Formation energy, volume per atom and net spin moment per atom of crystals of space group Pm

The table below lists the formation energy, volume per atom and net spin moment per atom of 10 crystals of space group Pm, all calculated with PBEsol in the unnamed plane-wave code.

| crystal | formation energy (eV/atom) | volume per atom (Å³) | net moment per atom (μB) |
|---|---|---|---|
| Cd3CoO4 | -0.882 | 14.7 | 0.000 |
| Mg3CoO4 | -2.114 | 11.7 | 0.000 |
| HfVW2Si4 | -0.316 | 14.4 | 0.073 |
| Hf2TiTaO8 | -3.167 | 10.8 | 0.083 |
| MnRhB2P2 | -0.167 | 11.0 | 0.319 |
| Co2CuAg2Ir7 | 0.183 | 13.7 | 0.337 |
| Mn3WAs2P2 | -0.412 | 13.4 | 0.685 |
| Mn2FeCo2Ni7 | -0.048 | 10.6 | 1.227 |
| Co10NiRh5 | 0.044 | 11.6 | 1.286 |
| Fe7Co4Ni3 | 0.017 | 10.8 | 1.820 |

A mean net spin moment per atom of 1.444 μB applies to the 3 crystals that contain nickel, against 0.214 μB for all other entries. Crystals with a higher formation energy tend to have a larger net spin moment per atom as well, though there are exceptions. Counterexample: Cd3CoO4, formation energy -0.882 eV/atom, net spin moment per atom 0.000 μB, against Hf2TiTaO8, formation energy -3.167 eV/atom, net spin moment per atom 0.083 μB. The formation energy is higher for Cd3CoO4, the net spin moment per atom smaller.